Calculations with MACE-MPA-0 in MACE 0.3.16 gave the bulk modulus, mean nearest-neighbour distance and transverse speed of sound of 18 crystals that contain gallium shown in the table.

```
crystal	bulk modulus (GPa)	mean nearest-neighbour distance (Å)	transverse speed of sound (km/s)
AlGaB4N6 (Pm)	278.93	1.5937	6.040
Nb2AlGa5 (Cmmm)	146.18	2.6731	3.585
Ga2In3P5 (Imm2)	72.93	2.4576	2.793
Sc2GaInO6 (R-3)	169.39	2.0442	3.640
GaInAs2 (P4/mmm)	67.00	2.7741	2.144
Na2Ga2SiGe3O12 (P1)	96.62	1.8108	3.363
YAl2Ga5O12 (R3)	189.56	1.9432	3.825
Al2Ga4As5N (P3m1)	73.86	2.3477	2.434
GaCd2Ni3 (P4/mmm)	113.86	2.6040	2.099
GaIn2Sb3 (Imm2)	43.72	2.7463	1.933
GaIn2P3 (P3m1)	68.52	2.4885	2.664
GaIn2As3 (P3m1)	52.54	2.5870	2.061
Y5GaN6 (P-6m2)	109.51	2.2684	3.113
Ga3In2Sb5 (R3m)	45.24	2.7313	1.995
Sc2GaIn2N5 (R3m)	174.43	2.2552	3.810
GaInAg2O4 (P2/m)	112.60	2.0769	2.434
GaAlSb2 (Pmn2_1)	51.48	2.6809	2.327
Ga2In3AsN4 (R3m)	96.62	2.1393	2.584
```

Transverse speed of sound and bulk modulus tend to rise together across the table. Ga2In3P5 and GaCd2Ni3 do not follow this tendency. The transverse speed of sound of Ga2In3P5 is higher (2.793 km/s vs. 2.099 km/s), yet its bulk modulus is lower than that of GaCd2Ni3 (72.93 GPa vs. 113.86 GPa). For the 3 entries that contain antimony, the mean bulk modulus is 46.81 GPa. It is 121.50 GPa for all other entries. The largest value of bulk modulus belongs to AlGaB4N6 (278.93 GPa), the smallest to GaIn2Sb3 (43.72 GPa).